### Point defects in crystals that contain selenium compared by distance to the site's neighbours and maximum gap near the Fermi level

Tabulated are calculated distance to the site's neighbours and maximum gap near the Fermi level (PBE+D3(BJ), VASP) for 15 point defects in crystals that contain selenium.

```
crystal,crystal structure,defect,mean distance to neighbours (Å),max. gap near the Fermi level (eV)
HfSeS,P-3m1,"I-doped, cell of 24 atoms",2.93,0.354
ZrHfSeS3,P3m1,"Te-doped, cell of 24 atoms",2.88,0.405
Bi2TeSe2,R-3m,25% As,2.82,0.422
Mo2TeSe2S,P3m1,12.5% Sb,2.82,0.286
W2TeSe3,Pmn2_1,16.7% I,2.81,0.265
Sn4Se5S3,Cm,"Cl-doped, cell of 24 atoms",2.79,0.417
Hf3Se2S4,Cm,"As-doped, cell of 27 atoms",2.69,0.248
WMoSe2S2,P-6m2,"Bi-doped, cell of 24 atoms",2.64,0.386
WMo3Se5S3,P3m1,20% As,2.58,0.436
WMoSe3S,P3m1,"Cl-doped, cell of 24 atoms",2.52,0.558
W3MoSe4S4,Cm,12.5% Cl,2.51,0.437
WMoSe4,P-6m2,"V-doped, +2.4% biaxial strain in the (0001) plane, cell of 24 atoms",2.49,0.662
W3SeS5,Cm,"Ta-doped, cell of 27 atoms",2.46,0.847
ScAsTeSe2,R3m,"P-doped, cell of 35 atoms",2.42,0.413
W3MoSe8,Pmm2,"P-doped, cell of 24 atoms",2.41,0.448
```

The distance to the site's neighbours is largest for I-doped HfSeS, at 2.93 Å, and smallest for P-doped W3MoSe8, at 2.41 Å. Where the distance to the site's neighbours is larger, the maximum gap near the Fermi level is usually smaller.

An exception is Te-doped ZrHfSeS3: its distance to the site's neighbours is larger than that of As-doped Hf3Se2S4 (2.88 Å against 2.69 Å), yet its maximum gap near the Fermi level is larger (0.405 eV against 0.248 eV). Averaged over the 3 crystals that contain hafnium, the distance to the site's neighbours is 2.83 Å. The remaining crystals average 2.61 Å.